# Films with (111) faces: work function and density of states near the Fermi level

The following table gives calculated values of work function and density of states near the Fermi level for 7 films with (111) faces. All calculations used LDA and were run in CP2K 2026.2. The crystal structures were relaxed beforehand with PBE.

| crystal | crystal structure | film | work function (eV) | DOS within 0.2 eV of the Fermi level (states/eV per atom) |
|---|---|---|---|---|
| MnNi3(111) | Cu3Au type | 6.2 Å | 4.882 | 1.243 |
| Fe4Ag(111) | – | 8 Å, Ag at the surface | 4.555 | 0.679 |
| NiSi2(111) | fluorite | 9.4 Å | 4.617 | 0.371 |
| Fe(111) | – | 8 Å, Fe at the surface | 3.485 | 0.890 |
| Fe3Ge(111) | Cu3Au type | 4.2 Å | 4.589 | 1.241 |
| MnZn3(111) | Cu3Au type | 8.8 Å | 4.526 | 0.542 |
| TiH2(111) | fluorite | 23.0 Å | 4.626 | 0.667 |

The density of states near the Fermi level is highest for MnNi3(111) and lowest for NiSi2(111), at 1.243 states/eV per atom and 0.371 states/eV per atom respectively. No clear trend connects the density of states near the Fermi level with the work function for these crystals.